**Calculated effective electron mass and mean nearest-neighbour distance of crystals of space group C2/m**

The values below are calculated with PBE in the unnamed code and cover the effective electron mass and mean nearest-neighbour distance of 7 crystals of space group C2/m. Unlike the other columns, the mean atomic mass comes directly from the formula rather than from the calculations.

| crystal | mean atomic mass (u) | electron mass (mₑ) | mean nearest-neighbour distance (Å) |
|---|---|---|---|
| Zn6GeO7 | 41.21 | 0.329 | 2.14 |
| AlIn2N3 | 49.77 | 0.129 | 2.16 |
| NaLi3C2O6 | 13.65 | 0.766 | 1.56 |
| MgSiO3 | 20.08 | 0.422 | 1.71 |
| NaAuO2 | 62.99 | 0.691 | 2.14 |
| Mg4Cd3O7 | 39.03 | 0.225 | 2.14 |
| TlAu7O4 | 137.26 | 0.898 | 2.10 |

Of all crystals listed, AlIn2N3 shows the largest mean nearest-neighbour distance, at 2.16 Å, while NaLi3C2O6 shows the smallest, at 1.56 Å. A larger effective electron mass largely goes together with a smaller mean nearest-neighbour distance, though not for every pair of crystals. NaAuO2 departs from this trend: its effective electron mass is larger than that of MgSiO3 (0.691 mₑ against 0.422 mₑ), yet its mean nearest-neighbour distance is larger (2.14 Å against 1.71 Å).